**Effective electron mass and minimum direct gap of crystals of two elements**

The table lists effective electron mass and minimum direct gap for 12 crystals of two elements, calculated with rSCAN in Quantum ESPRESSO 7.5. The input structures are r2SCAN relaxed structures.

```
crystal,electron mass (mₑ),minimum direct gap (eV)
SiO2 (P6_3/mmc),0.593,5.993
Y2O3 (P-3m1),0.795,5.087
CaO (rock salt),0.565,4.628
CdF2 (fluorite),0.395,4.114
TiO2 (P6_222),1.217,4.075
MgS (wurtzite),0.272,4.040
TiO2 (P6_3/mmc),1.039,3.892
Li3N (P6_3/mmc),0.355,2.720
Rb2S (antifluorite),0.346,2.599
Li3P (P6_3/mmc),0.304,2.515
AgI (zinc blende),0.202,1.730
CuI (zinc blende),0.185,1.662
```

On the whole, effective electron mass follows minimum direct gap: the larger the minimum direct gap, the larger the effective electron mass, with exceptions. SiO2 and TiO2 (P6_222) go against this: SiO2 has the larger minimum direct gap (5.993 eV against 4.075 eV) but the smaller effective electron mass (0.593 mₑ against 1.217 mₑ). The same holds for CaO and TiO2 (P6_3/mmc), with 4.628 eV and 3.892 eV for minimum direct gap, and 0.565 mₑ and 1.039 mₑ for effective electron mass. So CaO combines the larger minimum direct gap with the smaller effective electron mass. Minimum direct gap is almost the same for TiO2 (P6_222) and MgS, 4.075 eV and 4.040 eV, while effective electron mass differs clearly: 1.217 mₑ against 0.272 mₑ.